### Band gap, bulk modulus and lattice parameter b of crystals of space group Cmmm that contain germanium

For 9 crystals of space group Cmmm that contain germanium I calculated the band gap, bulk modulus and lattice parameter b with r2SCAN in the unnamed plane-wave code. The results are in the table that follows.

| crystal | band gap (eV) | bulk modulus (GPa) | b (Å) |
|---|---|---|---|
| SiGeO4 | 4.06 | 282.64 | 6.111 |
| Si2GeSnO8 | 3.46 | 268.07 | 6.283 |
| Hf2SiGeO8 | 2.24 | 251.35 | 6.569 |
| TiGeO4 | 1.71 | 240.91 | 6.420 |
| HfGeO4 | 2.26 | 237.85 | 6.638 |
| GeSnO4 | 1.83 | 229.75 | 6.544 |
| ZrGeO4 | 1.99 | 229.58 | 6.678 |
| MnCd2Re5Ge4 | 0.00 | 165.87 | 9.592 |
| Mn3Cd2Re3Ge4 | 0.00 | 135.87 | 9.678 |

- No crystal in the table exceeds SiGeO4 in bulk modulus (282.64 GPa), and none falls below Mn3Cd2Re3Ge4 (135.87 GPa).
- In general, a larger lattice parameter b goes with a lower bulk modulus in this set, with some exceptions.
- I find that Hf2SiGeO8 and TiGeO4 break the tendency. Hf2SiGeO8 has the larger lattice parameter b (6.569 Å to 6.420 Å), while its bulk modulus, 251.35 GPa, is higher than that of TiGeO4, 240.91 GPa.